### Substitution energy, maximum gap near the Fermi level, distance to the site's neighbours and change in volume per atom of zinc-doped crystals

Using the unnamed code at the PBE level, we obtained the substitution energy, maximum gap near the Fermi level, distance to the site's neighbours and change in volume per atom of 16 zinc-doped crystals, as listed below.

| crystal | crystal structure | defect | substitution energy (eV) | max. gap near the Fermi level (eV) | mean distance to neighbours (Å) | change in volume (%) |
|---|---|---|---|---|---|---|
| GaBO3 | R-3c | Zn-doped, cell of 40 atoms | 6.108 | 3.016 | 1.796 | 3.04 |
| AlGaB4N6 | Cm | Zn-doped, cell of 72 atoms | 4.118 | 3.964 | 1.891 | 0.21 |
| NaMnO2 | P2/c | Zn-doped, cell of 32 atoms | 1.546 | 0.217 | 2.022 | -0.21 |
| MgAl2O4 | Imma | Zn-doped, cell of 28 atoms | 5.747 | 3.949 | 2.076 | 1.92 |
| Al3GaO6 | Cm | Zn-doped, cell of 40 atoms | 3.022 | 3.703 | 2.090 | 0.59 |
| AlGa3O6 | R3 | Zn-doped, cell of 40 atoms | 2.886 | 2.899 | 2.102 | 0.50 |
| AlGaIn2O6 | P-6m2 | Zn-doped, cell of 30 atoms | 2.291 | 1.679 | 2.145 | -1.36 |
| MgGeO3 | R-3 | Zn-doped, cell of 40 atoms | 2.852 | 3.348 | 2.168 | 0.30 |
| Al2GaInO6 | Cm | Zn-doped, cell of 30 atoms | 5.476 | 2.385 | 2.187 | 2.61 |
| YAlInN3 | P3m1 | Zn-doped, cell of 54 atoms | 3.150 | 1.671 | 2.304 | 0.68 |
| Al2GaP3 | Cm | Zn-doped, cell of 24 atoms | 1.467 | 1.532 | 2.380 | -0.28 |
| MgHgS2 | P-4m2 | Zn-doped, cell of 32 atoms | -1.295 | 1.203 | 2.382 | -1.80 |
| Y3In2N5 | R-3m | Zn-doped, cell of 30 atoms | 1.290 | 1.606 | 2.400 | -0.83 |
| Al2AsP | P-4m2 | Zn-doped, cell of 32 atoms | 1.450 | 1.480 | 2.408 | -0.08 |
| In6AsP5 | C222 | Zn-doped, cell of 24 atoms | 0.606 | 0.364 | 2.441 | -2.16 |
| Al2InSb3 | Cm | Zn-doped, cell of 24 atoms | 0.517 | 0.470 | 2.677 | -0.48 |

Across the table, change in volume per atom and substitution energy broadly rise together. For Zn-doped Al2AsP and Zn-doped AlGaIn2O6, the trend does not hold: the change in volume per atom is -0.08 % for Zn-doped Al2AsP and -1.36 % for Zn-doped AlGaIn2O6, whereas the substitution energy is 1.450 eV and 2.291 eV, respectively, so the substitution energy of Zn-doped Al2AsP is lower. Of the crystals in the table, 8 contain oxygen. Their mean substitution energy is 3.741 eV, whereas that of the others is 1.413 eV. Among the crystals listed, the highest substitution energy is found for Zn-doped GaBO3, at 6.108 eV, while Zn-doped MgHgS2 has the lowest, at -1.295 eV.

The defects are neutral, and their energies refer to atoms exchanged with the pure elements.